For 15 crystals that contain antimony, the band gaps were computed with HSE06 in the unnamed code. The table shows them. These values rest on structures relaxed with PBEsol. The mean atomic masses are taken from the formulas and were not calculated.

<table>
<tr><th>crystal</th><th>structure</th><th>mean atomic mass (u)</th><th>band gap (eV)</th></tr>
<tr><td>Al2In3SbN4</td><td>Cm</td><td>58</td><td>0.00</td></tr>
<tr><td>FeSbO3</td><td>P4mm</td><td>45</td><td>1.85</td></tr>
<tr><td>Gd4BiSbS4</td><td>P4/mmm</td><td>109</td><td>0.00</td></tr>
<tr><td>Ba2Sb</td><td>I4/mmm</td><td>132</td><td>0.00</td></tr>
<tr><td>Na4Sb4Se7S</td><td>R3m</td><td>73</td><td>1.19</td></tr>
<tr><td>InSb</td><td>P4/nmm</td><td>118</td><td>0.00</td></tr>
<tr><td>YBiSbBrO4</td><td>I4/mmm</td><td>70</td><td>1.86</td></tr>
<tr><td>InAu6Sb</td><td>Pmm2</td><td>177</td><td>0.00</td></tr>
<tr><td>Ga5SbAs3P</td><td>R3m</td><td>73</td><td>0.40</td></tr>
<tr><td>HfTiCo2Sb2</td><td>R3m</td><td>98</td><td>1.46</td></tr>
<tr><td>GaInBiSb</td><td>R3m</td><td>129</td><td>0.00</td></tr>
<tr><td>La4BiSbS4</td><td>P4/mmm</td><td>101</td><td>0.00</td></tr>
<tr><td>NaSbSe2</td><td>R-3m</td><td>76</td><td>1.15</td></tr>
<tr><td>BiSbP2O8</td><td>Pm</td><td>43</td><td>4.99</td></tr>
<tr><td>Ba2Ag2SbP</td><td>P-6m2</td><td>107</td><td>0.45</td></tr>
</table>

Averaged over the 3 crystals that contain oxygen, the band gap is 2.90 eV, against 0.39 eV for the rest. On the whole, the mean atomic mass is lower where the band gap is larger. An exception is HfTiCo2Sb2: its band gap is larger than that of Al2In3SbN4 (1.46 eV against 0.00 eV), yet its mean atomic mass is higher (98 u against 58 u). The calculations do not establish that all of these crystals can be made. A few of them exist only on paper.